Please find below the shear modulus, longitudinal speed of sound and Poisson's ratio of 16 crystals that contain cobalt, which I calculated with PET-OMat-S in UPET 0.3.1.

| crystal | structure | shear modulus (GPa) | longitudinal speed of sound (km/s) | Poisson's ratio |
|---|---|---|---|---|
| MnCoB2 | I-4m2 | 144 | 8.2 | 0.28 |
| CrCo2 | I4/mmm | 111 | 6.0 | 0.23 |
| ZrCo2Si2 | I4/mmm | 99 | 6.9 | 0.26 |
| TaCo2Ag | P4/mmm | 92 | 5.1 | 0.30 |
| FeCoNi2 | P4/mmm | 92 | 6.0 | 0.29 |
| Co3Ni2 | P-3m1 | 90 | 5.6 | 0.27 |
| CdCo6Cu2Si3 | Cmmm | 84 | 5.9 | 0.29 |
| LiFe3Co3SiGe3 | R3m | 75 | 5.8 | 0.28 |
| FeCoRuGe | P3m1 | 72 | 5.6 | 0.34 |
| CaMnCoP2 | I-4m2 | 71 | 5.9 | 0.14 |
| FeCo2Ni | P3m1 | 70 | 5.3 | 0.30 |
| Co2NiCu11Pt2 | I4/mmm | 57 | 4.7 | 0.34 |
| Sc3CoCu2 | P-3m1 | 41 | 5.3 | 0.32 |
| VCo2Pb | Heusler | 34 | 4.2 | 0.39 |
| CoAu3Sn4 | P2/m | 22 | 3.2 | 0.37 |
| CaCoNiSn2 | I-4m2 | 9 | 3.5 | 0.44 |

In the table, MnCoB2 has the highest longitudinal speed of sound and CoAu3Sn4 the lowest longitudinal speed of sound, with values of 8.2 km/s and 3.2 km/s respectively. Crystals with a higher longitudinal speed of sound tend, on the whole, to have a higher shear modulus as well. For CaMnCoP2 and TaCo2Ag the tendency is reversed. The longitudinal speed of sound is 5.9 km/s for CaMnCoP2 and 5.1 km/s for TaCo2Ag, while the shear modulus is 71 GPa and 92 GPa, so that the shear modulus of CaMnCoP2 is lower despite its higher longitudinal speed of sound.